Using SIESTA at the vdW-DF-cx level, I obtained the distance to the site's neighbours and change in volume per atom of 8 point defects in crystals that contain tin, as listed below.

| crystal | crystal structure | defect | mean distance to neighbours (Å) | change in volume (%) |
|---|---|---|---|---|
| CdCu2SnO4 | C2/m | 25% Zn | 1.901 | 2.2 |
| SnO | P4/nmm | 12.5% Sb | 2.172 | -3.5 |
| Hf3SnO8 | Immm | Bi-doped, cell of 24 atoms | 2.231 | 3.3 |
| SnS2 | P6_3mc | Ag-doped, cell of 24 atoms | 2.564 | -2.6 |
| MnNi2Sn | Heusler | 25% Mg | 2.651 | 1.5 |
| SnSeS | P3m1 | 12.5% Sb | 2.779 | 0.2 |
| Zr3Sn | Pm-3n | 25% Ge | 3.036 | -2.0 |
| Ca3SnO | Pm-3m | Bi-doped, cell of 40 atoms | 3.429 | 0.3 |

The distance to the site's neighbours and the change in volume per atom do not appear to be related in any clear way here. The distance to the site's neighbours ranges from 1.901 Å for CdCu2SnO4 with 25% Zn up to 3.429 Å for Bi-doped Ca3SnO.